### Fermi velocity, density of states near the Fermi level and degree of spin polarisation near the Fermi level of crystals of two elements

We calculated the Fermi velocity, density of states near the Fermi level and degree of spin polarisation near the Fermi level of 15 crystals of two elements at the rSCAN level with GPAW. The values are listed in the table below. Prior to these calculations, the geometries were optimised with PBE. The mean atomic mass listed in the table is not a calculated quantity but follows directly from the chemical formula.

| crystal | mean Fermi velocity (×10⁵ m/s) | mean atomic mass (u) | DOS within 0.2 eV of the Fermi level (states/eV per atom) | degree of spin polarisation (%) |
|---|---|---|---|---|
| MnPd (P4/mmm) | 8.2 | 80.7 | 0.3 | 17.3 |
| FeNi3 (Cu3Au type) | 3.9 | 58.0 | 0.6 | 54.5 |
| AlCo (WC type) | 5.2 | 43.0 | 0.5 | 43.0 |
| FePt (CsCl type) | 3.6 | 125.5 | 1.1 | 74.1 |
| CoPt (P4/mmm) | 4.5 | 127.0 | 0.8 | 61.6 |
| TiCo (CsCl type) | 4.2 | 53.4 | 0.6 | 66.2 |
| CoRh (CsCl type) | 5.1 | 80.9 | 0.7 | 76.6 |
| MnIr (P4/mmm) | 5.1 | 123.6 | 0.8 | 20.4 |
| CoCu (WC type) | 5.3 | 61.2 | 0.5 | 45.0 |
| FeCo2 (CdI2 type) | 4.2 | 57.9 | 0.7 | 62.0 |
| CoRh (R-3m) | 4.1 | 80.9 | 1.1 | 62.7 |
| CoRh (WC type) | 4.5 | 80.9 | 0.8 | 48.9 |
| FePd (CsCl type) | 3.3 | 81.1 | 1.1 | 75.9 |
| MnZn3 (Cu3Au type) | 6.7 | 62.8 | 0.5 | 42.6 |
| CoAg (WC type) | 5.5 | 83.4 | 0.5 | 47.7 |

The degree of spin polarisation near the Fermi level ranges from 17.3 % for MnPd to 76.6 % for CoRh (CsCl type). On the whole, the Fermi velocity tends to be lower where the degree of spin polarisation near the Fermi level is higher. CoRh (CsCl type) and FeNi3 provide a counterexample. The degree of spin polarisation near the Fermi level of CoRh (CsCl type) is higher (76.6 % against 54.5 %), but the Fermi velocity of CoRh (CsCl type) is higher (5.1 ×10⁵ m/s against 3.9 ×10⁵ m/s). Of the crystals listed, 3 contain manganese. Their degree of spin polarisation near the Fermi level averages 26.8 %, whereas the remaining crystals average 59.9 %.